Calculated mean nearest-neighbour distance and density of crystals that contain gallium

Using LDA as implemented in GPAW 26.7.0, we computed the mean nearest-neighbour distance and density of 11 crystals that contain gallium. The table below summarizes these values. The column for mean atomic mass is derived from each formula and does not depend on the calculations.

```
crystal             mean atomic mass (u)  mean nearest-neighbour distance (Å)  density (g/cm³)
Al5GaP2N4 (P31m)                      27                               1.9614            3.377
Ba2TaGaO6 (Fm-3m)                     62                               2.1502            8.108
CaScGaC2 (P-4m2)                      36                               2.3395            3.748
GaAlAs2 (Cm)                          62                               2.4348            4.581
Al4GaAs5 (Cm)                         55                               2.4379            4.100
AlGaInAs3 (P3m1)                      73                               2.4623            5.050
Ga7Pt3 (Im-3m)                       107                               2.5513           10.844
Li2GaPt (F-43m)                       70                               2.5731            8.822
Ga2Te3 (Cc)                          104                               2.5764            5.891
GaInSb2 (P-4m2)                      107                               2.6719            5.861
AlGaIn2Sb4 (I-42m)                   102                               2.6733            5.535
```

The highest density in the table belongs to Ga7Pt3 (10.844 g/cm³), and the lowest belongs to Al5GaP2N4 (3.377 g/cm³). As a rule, though not without exceptions, a higher mean atomic mass goes along with a higher density in this set. Compare GaInSb2 with Li2GaPt. The mean atomic mass is higher for GaInSb2 (107 u against 70 u), but the density of GaInSb2 is lower (5.861 g/cm³ against 8.822 g/cm³). Although the atoms of GaInSb2 are heavier, it is the less dense of the two, because they take up more room, with a volume per atom of 30.32 Å³ against 13.11 Å³ for Li2GaPt. Averaged over the 5 crystals that contain aluminium, the density is 4.529 g/cm³, compared with 7.212 g/cm³ for the remaining ones.